## Surface energy and mean nearest-neighbour distance for films that contain nickel

The table below lists 13 films that contain nickel with their surface energy and mean nearest-neighbour distance. All values were calculated with MACE-MPA-0 in MACE.

```
crystal          crystal structure    film  surface energy (J/m²)  mean nearest-neighbour distance (Å)
KNiS2(001)                    C2/c   7.6 Å                  0.347                                 2.38
AlNi2As(010)                Pmc2_1  17.0 Å                  0.880                                 2.36
ZnAl4Ni(100)                  I422   9.1 Å                  0.989                                 2.46
Ni3Sn4(110)                   C2/m   7.7 Å                  0.994                                 2.58
ZnAl2Ni(100)                P2_1/m  12.4 Å                  1.119                                 2.47
NiSi2(11-20)                 P-3m1   5.7 Å                  1.157                                 2.28
LiNiO2(001)               I4_1/amd   4.2 Å                  1.229                                 2.01
Al2Ni(001)                    Immm  16.0 Å                  1.269                                 2.55
Ni3Sn(100)                    Pmmn  10.5 Å                  1.529                                 2.57
NiPtSi2(010)                Pmn2_1  16.2 Å                  1.665                                 2.35
CoNiSi2(100)                Pmn2_1   6.3 Å                  2.042                                 2.24
Ni2Cu3(001)                   C2/m  12.1 Å                  2.197                                 2.45
Ti2NiIrSi2(100)             Pmn2_1   7.4 Å                  2.438                                 2.42
```

Among these crystals, Ni3Sn4(110) has the largest mean nearest-neighbour distance (2.58 Å) and LiNiO2(001) the smallest (2.01 Å). Knowing the mean nearest-neighbour distance of one of these crystals tells you little about its surface energy. Compare ZnAl4Ni(100) and Ni2Cu3(001). Their mean nearest-neighbour distance is close (2.46 Å versus 2.45 Å), while their surface energy is not (0.989 J/m² versus 2.197 J/m²).